**Computed defect formation energy, outward shift of the neighbours and maximum shift of a host atom of point defects in crystals that contain oxygen**

Here I collect 12 point defects in crystals that contain oxygen and give their defect formation energy, outward shift of the neighbours and maximum shift of a host atom, each calculated with MACE-MPA-0+D3(BJ) using MACE.

```
crystal     crystal structure                                               defect  defect formation energy (eV)  mean outward shift of neighbours (Å)  max. shift of a host atom (Å)
Y2Hf2O7                  C2/m                         Hf vacancy, cell of 32 atoms                          16.0                                 0.265                           1.06
LaAlO3                 I4/mcm                  Al-on-La antisite, cell of 40 atoms                           5.6                                -0.073                           0.55
ZrTi2Pb3O9               Pmm2            O vacancy (site 2 of 6), cell of 29 atoms                           4.9                                 0.125                           0.53
CaZn5O6                  P3m1           Zn vacancy (site 4 of 5), cell of 35 atoms                           4.5                                 0.251                           0.44
MgSn3O4                  I4mm                          O vacancy, cell of 31 atoms                           4.1                                 0.113                           0.40
MgZn2CdO4                P3m1            O vacancy (site 3 of 8), cell of 47 atoms                           4.4                                -0.208                           0.39
Ba2TiSnO6                Amm2  O vacancy (next to 1 Sn and 1 Ti), cell of 29 atoms                           4.2                                 0.000                           0.26
Al2O3                    C2/m           Al vacancy (4-fold site), cell of 29 atoms                           4.6                                 0.092                           0.16
ThSiO4               I4_1/amd                         Th vacancy, cell of 35 atoms                          19.0                                 0.093                           0.11
LiHO                        –                   H vacancy, sheet, cell of 23 atoms                           3.3                                 0.093                           0.09
Tl2O                        –                   O vacancy, sheet, cell of 35 atoms                           2.4                                 0.041                           0.07
MgZnO2                   R-3m                  Mg-on-Zn antisite, cell of 32 atoms                          -3.0                                -0.026                           0.03
```

A larger maximum shift of a host atom usually goes with a higher defect formation energy here. The Zn vacancy in CaZn5O6 and the Th vacancy in ThSiO4 go against this: with 0.44 Å against 0.11 Å, the Zn vacancy in CaZn5O6 has the larger maximum shift of a host atom, while its defect formation energy (4.5 eV) is lower than that of the Th vacancy in ThSiO4 (19.0 eV).

A further exception is the O vacancy in MgSn3O4. Its maximum shift of a host atom is larger than that of the Al vacancy in Al2O3 (0.40 Å against 0.16 Å), yet its defect formation energy is lower (4.1 eV against 4.6 eV). The maximum shift of a host atom ranges from 0.03 Å for the Mg-on-Zn antisite in MgZnO2 to 1.06 Å for the Hf vacancy in Y2Hf2O7. All defects here are neutral. Their energies refer to atoms exchanged with the pure elements.